# Crystals of space group I4/mmm: computed density of states near the Fermi level and mean nearest-neighbour distance

The table lists the density of states near the Fermi level and mean nearest-neighbour distance of 6 crystals of space group I4/mmm, which we calculate with r2SCAN in GPAW. The column for the mean atomic mass follows from each formula and needs no calculation.

```
crystal   DOS within 0.2 eV of the Fermi level (states/eV per atom)  mean nearest-neighbour distance (Å)  mean atomic mass (u)
CaSi2                                                          0.36                                2.442                 32.08
LaCo2B2                                                        0.42                                2.198                 55.68
CdCu2S2                                                        0.26                                2.515                 60.72
SrCu2Ge2                                                       0.31                                2.633                 71.99
NbGa3                                                          0.13                                2.682                 75.52
BaIr2P2                                                        0.49                                2.567                116.74
```

Among the crystals, NbGa3 reaches the largest mean nearest-neighbour distance with 2.682 Å, while LaCo2B2 shows the smallest mean nearest-neighbour distance with 2.198 Å. The mean nearest-neighbour distance and the mean atomic mass tend to move together: where the mean nearest-neighbour distance is larger, the mean atomic mass is usually higher too. A comparison of CaSi2 and LaCo2B2 runs against this tendency. CaSi2 has the larger mean nearest-neighbour distance of the two (2.442 Å against 2.198 Å), while its mean atomic mass (32.08 u) is lower than that of LaCo2B2 (55.68 u).